The following table gives the density and volume per atom for 11 crystals of two elements. Every entry is the result of an LDA calculation performed with CP2K.

\begin{tabular}{lrrr}
\hline
crystal & structure & density (g/cm³) & volume per atom (Å³) \\
\hline
CuCl & wurtzite & 4.58 & 17.95 \\
MgAl & R-3m & 2.26 & 18.85 \\
TiAl & P2/m & 4.05 & 15.34 \\
TiAl2 & I4\_1/amd & 3.76 & 14.99 \\
In2S3 & R-3c & 5.02 & 21.55 \\
InAs & Pa-3 & 6.29 & 25.06 \\
Ge2Sn & Imm2 & 5.76 & 25.36 \\
TiO2 & C222\_1 & 1.87 & 23.59 \\
Cu2C & antifluorite & 7.93 & 9.71 \\
MgTe & wurtzite & 3.81 & 33.08 \\
ScSe & NiAs type & 5.32 & 19.35 \\
\hline
\end{tabular}

The highest density in the table belongs to Cu2C and the lowest to TiO2. The volume per atom gives little indication of the density here. The two do not appear to be related in any clear way.

Density follows directly from two quantities: the mean atomic mass and the volume per atom. The former divided by the latter, with u and Å³ as units, gives g/cm³ once multiplied by 1.6605. Averaged over the 3 crystals that contain titanium, the density is 3.23 g/cm³. For the remaining crystals the mean is 5.12 g/cm³.